**Crystals of space group R3m: calculated elastic constant C11 and band gap**

For 7 crystals of space group R3m I computed the elastic constant C11 and band gap with r2SCAN. The calculations were carried out in the unnamed code, and the table summarizes the results.

```
crystal   C11 (GPa)  band gap (eV)
TiMoN           414           0.00
GaInP2          137           1.08
MgGaInS4         98           1.22
GeSe             97           0.47
KClO3            46           5.53
RbClO3           42           5.67
CsClO3           36           5.79
```

On the whole, the elastic constant C11 falls as the band gap rises: where the band gap is larger, the elastic constant C11 is mostly lower. This does not hold for GaInP2 and GeSe. Although GaInP2 has the larger band gap (1.08 eV against 0.47 eV), its elastic constant C11 (137 GPa) is higher than that of GeSe (97 GPa). Of the crystals in the table, 3 contain chlorine. Their elastic constant C11 averages 41 GPa, against 186 GPa for all others.